For 15 films with (111) faces, the mean nearest-neighbour distance and surface energy were calculated with PET-MAD-S 1.6 using UPET, and the results are collected in the table below.

| crystal | crystal structure | film | mean nearest-neighbour distance (Å) | surface energy (J/m²) |
|---|---|---|---|---|
| Au(111) | fcc | 9.4 Å | 2.9280 | 0.84 |
| Ag(111) | fcc | 9.6 Å | 2.8976 | 0.92 |
| Cs2SeBr6(111) | Fm-3m | 12.3 Å | 2.8548 | 0.08 |
| Fe(111) | fcc | 9.8 Å | 2.3401 | 2.90 |
| W(111) | bcc | 14.6 Å | 2.6533 | 4.00 |
| Au3Pd(111) | Cu3Au type | 4.7 Å | 2.8334 | 1.06 |
| Pd3Sn(111) | Cu3Au type | 4.7 Å | 2.7675 | 1.26 |
| CaF2(111) | fluorite | 9.4 Å | 2.3398 | 0.50 |
| Ag2O(111) | Pn-3m | 5.6 Å | 2.0625 | 0.69 |
| Cd3Pd(111) | Cu3Au type | 4.8 Å | 2.8376 | 0.73 |
| Ac3La(111) | Cu3Au type | 12.6 Å | 3.7215 | 0.60 |
| SrF2(111) | fluorite | 10.2 Å | 2.4861 | 0.44 |
| Cu3Pt(111) | Cu3Au type | 10.8 Å | 2.5787 | 1.70 |
| InAg3(111) | Cu3Au type | 9.8 Å | 2.9407 | 0.71 |
| Ta(111) | bcc | 10.5 Å | 2.7219 | 2.99 |

At the top of the range for surface energy is W(111), with 4.00 J/m². At the bottom is Cs2SeBr6(111), with 0.08 J/m². No clear trend links the surface energy to the mean nearest-neighbour distance in these results.